### Density and volume per atom for a set of crystals of space group Pm-3m

For 8 crystals of space group Pm-3m, the table gives density and volume per atom. The values come from HSE06 calculations that I run in VASP. The mean atomic mass is taken from the formula, not from the calculations.

<table>
<tr><th>crystal</th><th>mean atomic mass (u)</th><th>density (g/cm³)</th><th>volume per atom (Å³)</th></tr>
<tr><td>Al</td><td>27.0</td><td>2.26</td><td>19.9</td></tr>
<tr><td>CaB6</td><td>15.0</td><td>2.46</td><td>10.1</td></tr>
<tr><td>B</td><td>10.8</td><td>2.73</td><td>6.6</td></tr>
<tr><td>Ba</td><td>137.3</td><td>3.79</td><td>60.1</td></tr>
<tr><td>Ga</td><td>69.7</td><td>5.92</td><td>19.6</td></tr>
<tr><td>Ge</td><td>72.6</td><td>6.16</td><td>19.6</td></tr>
<tr><td>Sb</td><td>121.8</td><td>7.24</td><td>27.9</td></tr>
<tr><td>Nb</td><td>92.9</td><td>7.38</td><td>20.9</td></tr>
</table>

- As a rule, though not a strict one, a crystal with a larger volume per atom also has a higher mean atomic mass.
- Compare Al with Ge. The volume per atom is 19.9 Å³ for Al and 19.6 Å³ for Ge. The mean atomic mass is 27.0 u and 72.6 u. So Al has the larger volume per atom and yet the lower mean atomic mass.
- B has the smallest volume per atom, 6.6 Å³, and Ba the largest, 60.1 Å³.